## Survey of surface energy, mean nearest-neighbour distance and work function across films that contain nitrogen

The 7 films that contain nitrogen considered here were each calculated with r2SCAN, using VASP, and their surface energy, mean nearest-neighbour distance and work function are collected in the table.

```json
[
  {"crystal": "Ta2MoCN2(010)", "crystal structure": "Amm2", "film": "18.2 Å", "surface energy (J/m²)": 3.525, "mean nearest-neighbour distance (Å)": 2.047, "work function (eV)": 4.500},
  {"crystal": "ZrVN2(10-10)", "crystal structure": "R-3m", "film": "4.5 Å", "surface energy (J/m²)": 2.353, "mean nearest-neighbour distance (Å)": 1.977, "work function (eV)": 3.922},
  {"crystal": "ZrHf4N5(010)", "crystal structure": "Immm", "film": "4.5 Å", "surface energy (J/m²)": 1.658, "mean nearest-neighbour distance (Å)": 2.205, "work function (eV)": 2.825},
  {"crystal": "HfTiN2(010)", "crystal structure": "Pmmn", "film": "6.6 Å", "surface energy (J/m²)": 1.581, "mean nearest-neighbour distance (Å)": 2.124, "work function (eV)": 2.316},
  {"crystal": "ZrN(001)", "crystal structure": "rock salt", "film": "11.4 Å", "surface energy (J/m²)": 1.558, "mean nearest-neighbour distance (Å)": 2.254, "work function (eV)": 2.180},
  {"crystal": "Nb2CrCN2(010)", "crystal structure": "Imm2", "film": "6.5 Å", "surface energy (J/m²)": 1.372, "mean nearest-neighbour distance (Å)": 2.095, "work function (eV)": 3.405},
  {"crystal": "Ba2N(10-11)", "crystal structure": "R-3m", "film": "10.1 Å", "surface energy (J/m²)": 0.280, "mean nearest-neighbour distance (Å)": 2.647, "work function (eV)": 2.011}
]
```

Among the crystals in the table, Ta2MoCN2(010) has the largest work function, at 4.500 eV, and Ba2N(10-11) has the smallest work function, at 2.011 eV. On the whole, a larger work function is accompanied by a smaller mean nearest-neighbour distance. One departure from the trend concerns Ta2MoCN2(010) and ZrVN2(10-10). With 4.500 eV against 3.922 eV, Ta2MoCN2(010) has the larger work function, but its mean nearest-neighbour distance (2.047 Å) is larger than that of ZrVN2(10-10) (1.977 Å).